Calculated density of states near the Fermi level, maximum shift of a host atom and outward shift of the neighbours of point defects in crystals that contain zirconium

Using rev-vdW-DF2 as implemented in VASP 6.6.1, the density of states near the Fermi level, maximum shift of a host atom and outward shift of the neighbours were computed for 8 point defects in crystals that contain zirconium. The table summarizes these values.

```
crystal     crystal structure                                                defect  DOS within 0.4 eV of the Fermi level (states/eV per atom)  max. shift of a host atom (Å)  mean outward shift of neighbours (Å)
ZrTiSe2S2               P-3m1                          Zr vacancy, cell of 23 atoms                                                      0.516                            0.1                                -0.056
ZrCl3                P6_3/mcm                          Zr vacancy, cell of 23 atoms                                                      0.018                            0.4                                 0.049
ZrHfTeSe3                P3m1                   Hf-on-Zr antisite, cell of 24 atoms                                                      0.204                            0.0                                -0.020
ZrPtSe2S2                P3m1                   Se-on-Pt antisite, cell of 24 atoms                                                      0.180                            0.2                                 0.138
ZrHfTe2Se2              P-3m1                   Zr-on-Hf antisite, cell of 24 atoms                                                      0.273                            0.0                                 0.017
ZrWSeS3                  P3m1                           W vacancy, cell of 23 atoms                                                      0.543                            0.2                                 0.103
Zr2HfTaSe8               P2/m  Se vacancy (next to 2 Hf and 1 Zr), cell of 23 atoms                                                      0.490                            0.1                                 0.027
ZrHfTe2S2                  Pm   S vacancy (next to 2 Hf and 1 Zr), cell of 23 atoms                                                      0.430                            0.4                                 0.372
```

Of all the entries, the Zr vacancy in ZrTiSe2S2 shows the smallest outward shift of the neighbours and the S vacancy in ZrHfTe2S2 the largest, with values of -0.056 Å and 0.372 Å respectively. A larger maximum shift of a host atom usually goes together with a larger outward shift of the neighbours in this table. Not every pair follows this rule. With 0.1 Å against 0.0 Å, the Zr vacancy in ZrTiSe2S2 has a larger maximum shift of a host atom than the Zr-on-Hf antisite in ZrHfTe2Se2, but its outward shift of the neighbours is smaller: -0.056 Å compared with 0.017 Å. Of the crystals listed, 4 contain sulfur. Their mean outward shift of the neighbours is 0.139 Å, while the mean for all others is 0.018 Å.